**Debye temperature, mean nearest-neighbour distance, shear modulus and Poisson's ratio of crystals that contain titanium**

The table below lists the Debye temperature, mean nearest-neighbour distance, shear modulus and Poisson's ratio of 8 crystals that contain titanium. I calculated all values with MEAM in LAMMPS.

```
crystal             elastic Debye temperature (K)  mean nearest-neighbour distance (Å)  shear modulus (GPa)  Poisson's ratio
Ti7V (P-6m2)                               389.37                                 2.85                42.28            0.334
TiV (R-3m)                                 296.47                                 2.83                25.04            0.394
TiAl4Ni (Amm2)                             474.13                                 2.70                48.53            0.330
TiNi (CsCl type)                           410.32                                 2.57                56.84            0.324
TiNi3 (Cu3Au type)                         450.49                                 2.57                75.24            0.304
TiCo (CsCl type)                           561.28                                 2.53               110.51            0.241
Ti5Co11 (P4mm)                             434.55                                 2.51                68.18            0.334
Ti3Ni5 (Amm2)                              409.83                                 2.49                58.63            0.315
```

Crystals with a higher shear modulus mostly have a lower Poisson's ratio. Not every pair fits. The Poisson's ratio of Ti5Co11 is higher than that of TiNi (0.334 against 0.324), although the shear modulus of Ti5Co11 is higher (68.18 GPa against 56.84 GPa). The highest shear modulus in the table belongs to TiCo (110.51 GPa), the lowest to TiV (25.04 GPa).